Point defects in crystals that contain lithium: density of states near the Fermi level, defect formation energy and maximum shift of a host atom

Listed: 10 point defects in crystals that contain lithium, with their density of states near the Fermi level, defect formation energy and maximum shift of a host atom from PBEsol calculations in VASP 6.6.1.

| crystal | crystal structure | defect | DOS within 0.4 eV of the Fermi level (states/eV per atom) | defect formation energy (eV) | max. shift of a host atom (Å) |
|---|---|---|---|---|---|
| LiInO | P4/mmm | In-on-Li antisite, −1.5% biaxial strain in the (001) plane, cell of 24 atoms | 0.2 | 1.51 | 0.08 |
| Li2InAg | F-43m | Li vacancy (next to 4 In and 4 Li), cell of 31 atoms | 0.3 | 1.01 | 0.12 |
| LiAg3 | P6_3/mmc | Ag vacancy, cell of 23 atoms | 0.3 | 0.94 | 0.06 |
| LiHg | R-3m | Li vacancy, cell of 31 atoms | 0.3 | 0.93 | 0.06 |
| Li2CdAu | Heusler | Cd vacancy, cell of 31 atoms | 0.3 | 0.67 | 0.20 |
| Li11Mg | P-6m2 | Li vacancy (site 3 of 6), cell of 47 atoms | 0.5 | 0.64 | 0.10 |
| Li3Au | Fm-3m | Li vacancy (next to 4 Au and 4 Li), cell of 31 atoms | 0.3 | 0.08 | 0.74 |
| LiGa2Cd | P2/m | Ga-on-Cd antisite (site 2 of 2), cell of 24 atoms | 0.3 | 0.04 | 0.06 |
| NaLiAu2Ge2 | Imm2 | Li-on-Na antisite, cell of 24 atoms | 0.3 | −0.29 | 0.13 |
| LiIn | CsCl type | Li-on-In antisite, cell of 32 atoms | 0.3 | −0.48 | 0.04 |

The Li vacancy in Li3Au has the largest maximum shift of a host atom in the table, 0.74 Å, and the Li-on-In antisite in LiIn the smallest, 0.04 Å. Sorting by density of states near the Fermi level gives no clear order in the maximum shift of a host atom. Defect energies are given for neutral defects, with atoms exchanged with the pure elements.